Calculated maximum shift of a host atom and outward shift of the neighbours for point defects in crystals that contain carbon

For 12 point defects in crystals that contain carbon I computed the maximum shift of a host atom and outward shift of the neighbours with MACE-MPA-0 in MACE 0.3.16, and the results are collected in the table below.

| crystal | crystal structure | defect | max. shift of a host atom (Å) | mean outward shift of neighbours (Å) |
|---|---|---|---|---|
| CsBC7 | Amm2 | Cs vacancy, cell of 35 atoms | 0.228 | 0.0 |
| SiSnC2 | P-4m2 | Sn vacancy, cell of 31 atoms | 0.153 | 0.1 |
| BaCd2SeC | P3m1 | Se-on-Cd antisite (7-fold site), −1% biaxial strain in the (0001) plane, cell of 30 atoms | 1.165 | 1.2 |
| Hf2Ti6CN7 | I4/mmm | Hf vacancy, cell of 31 atoms | 0.149 | 0.0 |
| Si5Ge2C | Pmm2 | Si vacancy (site 3 of 3), cell of 31 atoms | 0.474 | -0.2 |
| ZnGeSeC | I2_12_12_1 | Se-on-C antisite, cell of 32 atoms | 0.457 | 0.4 |
| Zr6CN3 | R3 | C-on-N antisite (site 3 of 3), cell of 30 atoms | 0.021 | 0.0 |
| Ti4Al2WC3 | R3m | Ti vacancy (site 4 of 4), cell of 39 atoms | 0.051 | 0.1 |
| MoSi4C5 | P3m1 | Mo-on-Si antisite (site 2 of 4), cell of 40 atoms | 0.125 | 0.1 |
| Si3SnPbC3 | – | Sn-on-Pb antisite, sheet, cell of 32 atoms | 0.102 | 0.0 |
| ZrTa3C4 | P2_1/m | C vacancy (next to 3 Ta and 3 Zr), cell of 31 atoms | 0.070 | 0.1 |
| Ge3C | R3m | C vacancy, cell of 27 atoms | 1.558 | -0.2 |

Of all the entries, the C vacancy in Ge3C shows the largest maximum shift of a host atom (1.558 Å) and the C-on-N antisite in Zr6CN3 the smallest (0.021 Å). In this table the outward shift of the neighbours and the maximum shift of a host atom show no clear relation to each other.